Listed here are 11 films with (11-20) faces with their minimum direct gap, ionisation energy and electron affinity, all calculated at the TPSS level using VASP. Relaxation of the structures had been done with r2SCAN ahead of these runs.

```
crystal,crystal structure,film,minimum direct gap (eV),ionisation energy (eV),electron affinity (eV)
NaSnP(11-20),P6_3mc,9.8 Å,0.4,3.717,3.47
K2PtC2(11-20),P-3m1,10.2 Å,0.7,2.123,1.44
GeSn2Te2Se(11-20),P3m1,6.4 Å,0.9,4.750,4.14
Cs2O(11-20),R-3m,12.4 Å,1.0,2.016,1.05
SnPbTeSe(11-20),R3m,8.8 Å,1.1,4.520,3.58
Al4GaSb5(11-20),R3m,8.7 Å,1.2,4.845,4.04
Ga2AsP(11-20),R3m,11.8 Å,1.5,5.090,4.04
ScAlN2(11-20),P3m1,10.0 Å,2.3,4.146,1.85
Cd2TeSe(11-20),P3m1,4.4 Å,2.4,5.745,3.37
AlBN2(11-20),P3m1,5.7 Å,2.6,5.049,2.48
Zn3SeS2(11-20),P3m1,3.9 Å,3.0,6.015,3.05
```

On the whole, the ionisation energy is higher where the minimum direct gap is larger. Not every pair fits. Cs2O(11-20) has a minimum direct gap of 1.0 eV and NaSnP(11-20) one of 0.4 eV, yet the ionisation energy of Cs2O(11-20) (2.016 eV) is lower than that of NaSnP(11-20) (3.717 eV). ScAlN2(11-20) and GeSn2Te2Se(11-20) are a further exception: ScAlN2(11-20) has the larger minimum direct gap (2.3 eV against 0.9 eV), yet its ionisation energy is lower (4.146 eV against 4.750 eV). Of these crystals, Zn3SeS2(11-20) has the largest minimum direct gap, at 3.0 eV, whilst NaSnP(11-20) has the smallest minimum direct gap, at 0.4 eV. The mean minimum direct gap is 0.8 eV for the 3 crystals that contain tin and 1.8 eV for the others.